# Minimum direct gap, formation energy and volume per atom for a set of crystals of four elements

The table lists the minimum direct gap, formation energy and volume per atom of 13 crystals of four elements, calculated with revTPSS in VASP 6.6.1.

```
crystal,structure,minimum direct gap (eV),formation energy (eV/atom),volume per atom (Å³)
LaYAl2O6,Imm2,4.1,-3.395,10.6
BaAl2SnO6,I-42m,0.7,-2.440,11.0
YAlGaN3,Imm2,1.4,-0.906,11.0
Na2TaNbO6,Fm-3m,2.0,-2.526,12.5
Sr2ZrTiO6,P4/mmm,2.2,-3.228,13.3
Ba2CaMoO6,Fm-3m,2.2,-2.715,14.9
Na2CdSe2O6,R-3m,4.1,-1.173,14.9
Sr2LaNbO6,I4/m,3.2,-2.933,15.4
YSc3In4N8,P3m1,0.8,-0.747,15.5
Zn2CdHg2S5,Imm2,0.7,-0.420,23.3
CdPbSeS,R3m,1.0,-0.532,24.4
BaSrBrN,R3m,1.6,-1.328,27.1
CaCdAsBr,Pmm2,1.6,-0.851,35.4
```

The mean minimum direct gap is 2.6 eV among the 7 crystals that contain oxygen and 1.2 eV among the rest. As a tendency, the minimum direct gap is smaller where the formation energy is higher. An exception: CaCdAsBr has a higher formation energy than BaAl2SnO6 (-0.851 eV/atom against -2.440 eV/atom), and still its minimum direct gap of 1.6 eV is larger than that of BaAl2SnO6, 0.7 eV. Compare Na2CdSe2O6 with Na2TaNbO6 as well. The formation energy of Na2CdSe2O6 is higher (-1.173 eV/atom versus -2.526 eV/atom), while its minimum direct gap is larger (4.1 eV versus 2.0 eV), which is another exception.